Crystals that contain beryllium: mean nearest-neighbour distance, formation energy and band gap

SIESTA calculations with PBEsol give the mean nearest-neighbour distance, formation energy and band gap listed here for 8 crystals that contain beryllium.

\begin{tabular}{lrrrr}
\hline
crystal & structure & mean nearest-neighbour distance (Å) & formation energy (eV/atom) & band gap (eV) \\
\hline
Be3PbO4 & P-62c & 1.7155 & -2.3351 & 3.36 \\
BeS & zinc blende & 2.0902 & -1.0819 & 2.94 \\
NaBeAs & P6\_3/mmc & 2.4959 & -0.3656 & 1.32 \\
BeCdO2 & Pmn2\_1 & 1.7946 & -1.8828 & 0.88 \\
BeGeP2 & R3m & 2.1985 & -0.1804 & 0.00 \\
BeGeSb2 & R3m & 2.4931 & 0.1535 & 0.00 \\
BeGeAs2 & R3m & 2.2999 & -0.0743 & 0.00 \\
BeGeBi2 & R3m & 2.5872 & 0.3394 & 0.00 \\
\hline
\end{tabular}

Crystals with a higher formation energy mostly have a larger mean nearest-neighbour distance as well. An exception: BeGeAs2 has a higher formation energy than NaBeAs (−0.0743 eV/atom against −0.3656 eV/atom), while its mean nearest-neighbour distance is smaller (2.2999 Å against 2.4959 Å). Replacing one element by the next in its group raises the mean nearest-neighbour distance at each step: BeGeP2 2.1985 Å, BeGeAs2 2.2999 Å, BeGeSb2 2.4931 Å, BeGeBi2 2.5872 Å. Of all crystals here, BeGeBi2 has the largest mean nearest-neighbour distance and Be3PbO4 the smallest.